**Elastic constant C12 and elastic constant C11 of crystals of space group P4/nmm that contain nitrogen**

The table lists the elastic constant C12 and elastic constant C11 of 10 crystals of space group P4/nmm that contain nitrogen. All values were calculated with PET-OMAD-S in UPET.

```
crystal  C12 (GPa)  C11 (GPa)
TaMoN          287     481.82
InAlN2          44     425.63
TaAlN          151     395.66
NbAlN          132     366.39
GaInN2          54     363.09
ZrVN           168     360.06
TiV2N          134     326.97
YInN2           68     280.77
TiTa2N         145     272.98
TiPbN2         127     220.87
```

- The elastic constant C12 ranges from 44 GPa for InAlN2 to 287 GPa for TaMoN.
- The elastic constant C12 does not follow the elastic constant C11 in any clear way here.
- The elastic constant C11 is almost equal for GaInN2 (363.09 GPa) and ZrVN (360.06 GPa). The elastic constant C12 is not. It is 54 GPa for GaInN2 and 168 GPa for ZrVN.
- Consider the 3 crystals that contain indium. Their elastic constant C12 has a mean of 55 GPa. The other crystals have a mean elastic constant C12 of 163 GPa.